### Mean nearest-neighbour distance and maximum zone-centre phonon frequency without LO shift of crystals of two elements

What the table holds is the mean nearest-neighbour distance and maximum zone-centre phonon frequency without LO shift of 12 crystals of two elements, and every value comes from an EAM calculation run in LAMMPS.

```
crystal             mean nearest-neighbour distance (Å)  max. phonon at Γ, no LO shift (cm⁻¹)
Pd2Pt (I4/mmm)                                    2.733                                 190.8
Ta5Mo (Cmmm)                                      2.816                                 193.9
AgAu6 (C2/m)                                      2.860                                 142.2
Fe5Cu3 (R-3m)                                     2.559                                 273.9
CoCu8 (I4/mmm)                                    2.540                                 246.4
Ta8Pt (I4/mmm)                                    2.845                                 151.9
Fe3Pd (Cu3Au type)                                2.617                                 245.8
TiPt2 (Cmmm)                                      2.799                                 260.2
AgW4 (I4/m)                                       2.759                                 214.2
Fe2Pd (P6_3/mmc)                                  2.472                                 254.8
Ni2Au (C2/m)                                      2.598                                 236.1
CoW3 (Fm-3m)                                      2.703                                 209.3
```

Most of the time, the crystal with the higher maximum zone-centre phonon frequency without LO shift is the one with the smaller mean nearest-neighbour distance. One exception is TiPt2 against Ni2Au: TiPt2 has the higher maximum zone-centre phonon frequency without LO shift (260.2 cm⁻¹ against 236.1 cm⁻¹), yet its mean nearest-neighbour distance is larger, 2.799 Å against 2.598 Å. The 3 crystals that contain iron have a mean maximum zone-centre phonon frequency without LO shift of 258.2 cm⁻¹, and the rest a mean of 205.0 cm⁻¹. If we look down the maximum zone-centre phonon frequency without LO shift column, Fe5Cu3 has the highest maximum zone-centre phonon frequency without LO shift, 273.9 cm⁻¹, while AgAu6 has the lowest maximum zone-centre phonon frequency without LO shift, 142.2 cm⁻¹.